### Minimum direct gaps of crystals that contain arsenic

This table gives calculated values of minimum direct gaps for 15 crystals that contain arsenic. The calculations were done with LDA in GPAW. The crystal structures used here had already been relaxed with r2SCAN, which is a different method. Unlike the other columns, the mean atomic mass is simply worked out from the formula of each crystal.

| crystal | minimum direct gap (eV) | mean atomic mass (u) |
|---|---|---|
| AlAs (P4_2/mnm) | 1.51 | 51.0 |
| BAs (R-3m) | 1.92 | 42.9 |
| KGeAsO (R3m) | 0.60 | 50.7 |
| CsZnAs3O6 (R3) | 2.91 | 47.2 |
| AlGa2Sb2As (C222_1) | 0.25 | 80.8 |
| AlSbAs2 (Pmn2_1) | 0.93 | 74.6 |
| AlInAs2 (P-4m2) | 0.48 | 72.9 |
| AlGa2AsN2 (C222_1) | 0.98 | 44.9 |
| Al2GaAsP2 (Imm2) | 1.51 | 43.4 |
| Ga3AsP2 (Imm2) | 1.18 | 57.7 |
| GaIn2AsP2 (P3m1) | 0.20 | 72.7 |
| Rb2KAsF6 (Fm-3m) | 4.42 | 39.9 |
| RbAsF6 (R-3) | 5.26 | 34.3 |
| Ga8AsP7 (Cm) | 1.41 | 53.1 |
| AgHgAsS3 (Cc) | 1.21 | 79.9 |

The largest minimum direct gap in this table is that of RbAsF6, 5.26 eV, while the smallest is that of GaIn2AsP2, 0.20 eV. Broadly speaking, where the minimum direct gap is larger, the mean atomic mass is lower. Compare AgHgAsS3 with KGeAsO. Although AgHgAsS3 has the larger minimum direct gap of the two (1.21 eV and 0.60 eV), its mean atomic mass of 79.9 u is higher than the 50.7 u of KGeAsO.